Here are the calculated bulk modulus and transverse speed of sound for 18 crystals of space group Immm, obtained with PET-MAD-S 1.6 in UPET 0.3.1.

| crystal | bulk modulus (GPa) | transverse speed of sound (km/s) |
|---|---|---|
| Al2Pb | 52.3 | 1.38 |
| Pb5Se4S | 49.0 | 1.70 |
| Al2CuAg2 | 95.7 | 1.84 |
| Ba3Al2Pb2 | 29.6 | 1.88 |
| Li4AgBr2Cl3 | 33.8 | 2.05 |
| InAs | 62.2 | 2.12 |
| Na9Sb2P | 22.2 | 2.36 |
| VMo3 | 186.0 | 3.14 |
| Ta2NbC3 | 244.0 | 3.37 |
| Hf2TaC3 | 235.2 | 3.50 |
| TaV2C3 | 237.5 | 3.80 |
| ZrHf4C5 | 215.0 | 3.88 |
| Nb2VC3 | 253.0 | 4.71 |
| Ti3V2N5 | 276.6 | 4.79 |
| ZrHfB4 | 191.9 | 4.84 |
| Al2InN3 | 239.5 | 4.91 |
| WMo3Si8 | 192.8 | 4.97 |
| Ti2VC3 | 238.4 | 5.64 |

Ti3V2N5 has the highest bulk modulus in the table (276.6 GPa). The lowest bulk modulus belongs to Na9Sb2P (22.2 GPa). Crystals with a higher transverse speed of sound mostly have a higher bulk modulus as well, though not without exceptions.

Compare ZrHfB4 with Ta2NbC3: transverse speed of sound 4.84 km/s against 3.37 km/s, bulk modulus 191.9 GPa against 244.0 GPa. The transverse speed of sound of ZrHfB4 is higher, and still its bulk modulus is lower. Of the crystals, 3 contain lead. Their mean bulk modulus is 43.6 GPa, that of the others 181.6 GPa.